We calculated minimum direct gap and effective hole mass for 8 crystals that contain sulfur with LDA, running GPAW with local orbitals. The values follow. Structures come from an earlier relaxation with r2SCAN+D3(BJ).

| crystal | structure | minimum direct gap (eV) | hole mass (mₑ) |
|---|---|---|---|
| GaIn3Se2S2 | Pm | 0.4 | 0.17 |
| In2SeS | Cm | 1.3 | 0.33 |
| Sn2SeS3 | Cm | 1.1 | 0.55 |
| ZrSn3S8 | P2/m | 0.8 | 0.49 |
| Hf2Se3S | Pm | 0.6 | 0.24 |
| Mo2SeS3 | Pm | 1.5 | 0.79 |
| PtSnS4 | P3m1 | 1.4 | 1.32 |
| Hf2SnS6 | C2/m | 1.1 | 0.86 |

A larger effective hole mass tends to go with a larger minimum direct gap, though not without exceptions. Sn2SeS3 and In2SeS go against this tendency. The effective hole mass of Sn2SeS3 is 0.55 mₑ and that of In2SeS is 0.33 mₑ, but the minimum direct gap of Sn2SeS3, 1.1 eV, is smaller than that of In2SeS, 1.3 eV. The largest minimum direct gap is that of Mo2SeS3, at 1.5 eV, and the smallest is that of GaIn3Se2S2, at 0.4 eV.